The table below lists 7 elemental crystals. For each crystal it gives the elastic constant C33, linear thermal expansion coefficient at 300 K and Grüneisen parameter. All values were calculated with r2SCAN in VASP.

<table>
<tr><th>crystal</th><th>structure</th><th>C33 (GPa)</th><th>linear thermal expansion at 300 K (×10⁻⁶/K)</th><th>Grüneisen parameter at 300 K</th></tr>
<tr><td>Sc</td><td>hcp</td><td>96.8</td><td>8</td><td>0.8</td></tr>
<tr><td>Te</td><td>P3_121</td><td>60.6</td><td>29</td><td>1.0</td></tr>
<tr><td>Ti</td><td>hcp</td><td>201.3</td><td>7</td><td>1.1</td></tr>
<tr><td>Os</td><td>hcp</td><td>887.4</td><td>5</td><td>2.2</td></tr>
<tr><td>Pd</td><td>P6_3/mmc</td><td>265.9</td><td>12</td><td>2.4</td></tr>
<tr><td>Re</td><td>hcp</td><td>702.5</td><td>6</td><td>2.5</td></tr>
<tr><td>Ir</td><td>hcp</td><td>641.1</td><td>7</td><td>2.7</td></tr>
</table>

Now compare the linear thermal expansion coefficient at 300 K with the elastic constant C33. Crystals with a larger linear thermal expansion coefficient at 300 K mostly have a lower elastic constant C33. This is a tendency, not a strict rule. Be careful with this trend. For Pd, the linear thermal expansion coefficient at 300 K is 12 ×10⁻⁶/K and the elastic constant C33 is 265.9 GPa. For Sc, the linear thermal expansion coefficient at 300 K is 8 ×10⁻⁶/K and the elastic constant C33 is 96.8 GPa. Here the larger linear thermal expansion coefficient at 300 K comes with an elastic constant C33 that is higher.